**Calculated electron affinity, surface energy, minimum direct gap and ionisation energy of films with (010) faces that contain selenium**

Here we report calculated electron affinity, surface energy, minimum direct gap and ionisation energy for 16 films with (010) faces that contain selenium. All values come from PBEsol calculations run in GPAW.

```
crystal,crystal structure,film,electron affinity (eV),surface energy (J/m²),minimum direct gap (eV),ionisation energy (eV)
NaLiY2Se4(010),C2/m,4.1 Å,2.804,0.63,2.754,5.537
Mg4TeSe3(010),Cm,10.7 Å,3.513,0.45,2.447,5.960
ZnCd3Se2S2(010),Cm,10.3 Å,4.241,0.35,1.658,5.899
Li2Ga2Se3S(010),Cm,5.9 Å,4.273,0.30,1.530,5.803
MgCd2HgSe4(010),Cm,6.4 Å,4.145,0.37,1.516,5.661
BaAg2SnSe4(010),I222,7.4 Å,4.035,0.23,1.306,5.340
Hg2SeS(010),Cm,6.4 Å,4.447,0.21,1.236,5.666
NaLiAl2Se4(010),C222_1,9.6 Å,3.480,0.93,1.186,4.605
Pb5SeS4(010),Immm,11.9 Å,3.427,0.21,0.997,4.423
Sc2Sb2Te5Se(010),Cm,4.0 Å,4.113,0.35,0.923,5.036
Pb5Te3Se2(010),C2/m,12.6 Å,3.677,0.23,0.824,4.501
Ag2Se(010),Cmcm,11.6 Å,4.410,0.22,0.721,5.131
BaTiAg2Se4(010),I222,11.2 Å,4.788,0.20,0.680,5.468
Pb2TeSe(010),Pmc2_1,15.0 Å,3.500,0.25,0.594,3.723
PdPtSe4(010),P2_1/c,11.8 Å,4.453,0.63,0.404,4.601
Pb6Te3Se2S(010),C2/m,19.9 Å,4.298,0.40,0.397,4.635
```

On the whole, the ionisation energy rises with the minimum direct gap. Compare NaLiAl2Se4(010) and BaTiAg2Se4(010). NaLiAl2Se4(010) has the larger minimum direct gap, 1.186 eV against 0.680 eV, yet the ionisation energy of NaLiAl2Se4(010), at 4.605 eV, is lower than the 5.468 eV of BaTiAg2Se4(010). Of the crystals listed, 3 contain lithium. Their minimum direct gap averages 1.823 eV, against 1.054 eV for the remaining ones. Looking at the minimum direct gap, the largest value belongs to NaLiY2Se4(010) (2.754 eV) and the smallest to Pb6Te3Se2S(010) (0.397 eV).